Below are the maximum gap near the Fermi level and defect formation energy of 10 point defects in crystals that contain rubidium. All values were calculated with r2SCAN using GPAW.

\begin{tabular}{lrrrr}
\hline
crystal & crystal structure & defect & max. gap near the Fermi level (eV) & defect formation energy (eV) \\
\hline
RbNbO3 & Amm2 & Nb vacancy, cell of 29 atoms & 1.63 & 13.4 \\
RbNaF2 & R-3m & F vacancy, cell of 27 atoms & 5.22 & 6.6 \\
Cs3RbF4 & Pm-3m & F vacancy (next to 6 Cs), cell of 31 atoms & 5.14 & 6.4 \\
CsRbH2 & P4/mmm & Cs interstitial, cell of 33 atoms & 2.69 & 4.7 \\
Rb3TaO8 & I-42m & Rb vacancy (12-fold site), cell of 23 atoms & 3.86 & 4.5 \\
RbNiCl3 & P6\_3/mmc & Ni vacancy, cell of 29 atoms & 1.50 & 3.8 \\
RbAuIBr2 & P-1 & Au-on-I antisite, cell of 30 atoms & 0.89 & 1.5 \\
RbH & rock salt & H vacancy, cell of 31 atoms & 2.25 & 1.0 \\
CsRbTeSe4 & Cm & Te-on-Se antisite (site 1 of 2), cell of 28 atoms & 1.22 & 0.2 \\
RbZn4As3 & P4/mmm & F interstitial, cell of 33 atoms & 0.29 & -2.6 \\
\hline
\end{tabular}

Maximum gap near the Fermi level ranges from 0.29 eV for the F interstitial in RbZn4As3 to 5.22 eV for the F vacancy in RbNaF2. Defect formation energy and maximum gap near the Fermi level tend to rise together here: a larger maximum gap near the Fermi level mostly comes with a higher defect formation energy. Against the tendency, the Rb vacancy in Rb3TaO8 has a larger maximum gap near the Fermi level than the Nb vacancy in RbNbO3 (3.86 eV against 1.63 eV) and still a defect formation energy that is lower, 4.5 eV against 13.4 eV. For the defect energies, the defects are neutral and the reference for exchanged atoms is the pure elements.